**Calculated degree of spin polarisation near the Fermi level, maximum atomic spin moment and density of states near the Fermi level for crystals that contain chromium**

The table below lists the degree of spin polarisation near the Fermi level, maximum atomic spin moment and density of states near the Fermi level of 15 crystals that contain chromium, as calculated with LDA in VASP. The crystal structures had been relaxed with PBEsol before these calculations.

```
crystal           structure  degree of spin polarisation (%)  max. spin moment of an atom (μB)  DOS within 0.2 eV of the Fermi level (states/eV per atom)
KCrF3      cubic perovskite                              100                             3.720                                                       0.19
CrCdTe2                 R3m                              100                             3.559                                                       0.50
MnCrBi2                Pnnm                               15                             3.066                                                       0.69
CrSnF6                  R-3                                1                             2.982                                                       0.33
Cr2SbTe               P-6m2                               26                             2.780                                                       0.69
MnCrSb2                Pnnm                               16                             2.648                                                       0.66
CrWN2                  R-3m                               40                             2.396                                                       0.72
TiNbCrN3               P3m1                                8                             2.041                                                       0.50
La2CrO4              I4/mmm                               65                             2.033                                                       0.34
ZrTiCrN3               P3m1                                6                             1.855                                                       0.42
TaCrN2                 R-3m                               13                             1.700                                                       0.48
LaCrGe3            P6_3/mmc                               37                             1.312                                                       0.40
MnCrSi2              Pmn2_1                               57                             0.860                                                       0.84
Cr3Si4As2              C222                               30                             0.728                                                       0.73
MnCrB8                 P2/m                               26                             0.355                                                       0.28
```

Of the crystals listed, KCrF3 has the largest maximum atomic spin moment, 3.720 μB, and MnCrB8 the smallest, 0.355 μB. In this table, the maximum atomic spin moment and the density of states near the Fermi level show no clear relation.